The table below lists Young's modulus and band gap for 12 crystals of space group C2/m that contain sulfur. All values are calculated, using PBEsol in the unnamed code.

| crystal | Young's modulus (GPa) | band gap (eV) |
|---|---|---|
| Cs3LaLu2S6 | 65.2 | 2.04 |
| Y2Si2S7 | 57.2 | 1.32 |
| V2NiS4 | 175.2 | 0.00 |
| Cs3La2LuS6 | 59.2 | 2.20 |
| CdPb5S6 | 73.3 | 0.66 |
| Ti2NiS4 | 160.9 | 0.00 |
| Cd5PbS6 | 89.3 | 0.32 |
| YS2 | 80.5 | 1.69 |
| Ca2Mg4Te5S | 72.2 | 1.06 |
| W2S3O3 | 75.4 | 0.00 |
| Sn5PbS6 | 82.3 | 0.00 |
| Pb7Te2S5 | 74.6 | 0.23 |

There is a rough inverse trend. A higher Young's modulus mostly comes with a smaller band gap. Cd5PbS6 and W2S3O3 go against this. Cd5PbS6 has the higher Young's modulus of the two (89.3 GPa against 75.4 GPa), but its band gap is larger: 0.32 eV against 0.00 eV. The mean band gap is 0.30 eV for the 4 crystals that contain lead. For all others it is 1.04 eV.

These calculations do not show whether all of these crystals can be made. Some exist only on paper.